Results for crystals of space group Pmmm that contain platinum: degree of spin polarisation near the Fermi level and Fermi velocity

The table below lists the degree of spin polarisation near the Fermi level and Fermi velocity of 9 crystals of space group Pmmm that contain platinum, which I calculated with PBE in GPAW 26.7.0. The structures were not relaxed in these runs, as that had already been done with PBEsol.

| crystal | degree of spin polarisation (%) | mean Fermi velocity (×10⁵ m/s) |
|---|---|---|
| Co2NiPt | 70.17 | 3.001 |
| Co2PdPt | 67.74 | 3.210 |
| AlCoNiPt | 59.34 | 2.379 |
| FeNi2Pt | 55.86 | 2.771 |
| Fe2PdPt | 45.88 | 4.528 |
| MnFePdPt | 42.47 | 3.134 |
| MnFeNiPt | 28.98 | 3.023 |
| MnCoPdPt | 17.38 | 2.726 |
| MnNiPdPt | 6.53 | 3.264 |

There was no clear trend between the degree of spin polarisation near the Fermi level and the Fermi velocity in this set. The degree of spin polarisation near the Fermi level ranged from 6.53 % for MnNiPdPt up to 70.17 % for Co2NiPt.